**Effective electron mass and minimum direct gap of crystals of three elements**

This table summarises the effective electron mass and minimum direct gap of 7 crystals of three elements. The values are not measured but were calculated with RPBE in GPAW. These calculations start from structures that had already been relaxed with r2SCAN. The column of mean atomic mass is obtained from the formula of each crystal rather than from the calculations.

```
crystal,mean atomic mass (u),electron mass (mₑ),minimum direct gap (eV)
B2PN (P3m1),17,0.42,0.98
YAlO3 (Cm),33,0.76,2.40
SnSiO4 (I-4),35,0.62,3.72
SrTiO3 (cubic perovskite),37,0.58,2.29
LuVS4 (I4_1/amd),59,0.57,0.76
AlIn5P6 (Cm),66,0.09,1.07
In2Pb2O5 (Ima2),80,0.43,1.40
```

The effective electron mass and the minimum direct gap rise together in most cases, though not in every pair of crystals. LuVS4 departs from this tendency. Its effective electron mass is larger than that of AlIn5P6 (0.57 mₑ against 0.09 mₑ), yet its minimum direct gap is smaller (0.76 eV against 1.07 eV). SrTiO3 and LuVS4 have nearly the same effective electron mass, 0.58 mₑ and 0.57 mₑ, yet clearly different values of minimum direct gap, 2.29 eV and 0.76 eV. Separating out the 4 crystals that contain oxygen gives a mean minimum direct gap of 2.45 eV for this group and 0.94 eV for the others. At the extremes of the table are SnSiO4, whose minimum direct gap of 3.72 eV is the largest minimum direct gap listed, and LuVS4, whose minimum direct gap of 0.76 eV is the smallest minimum direct gap.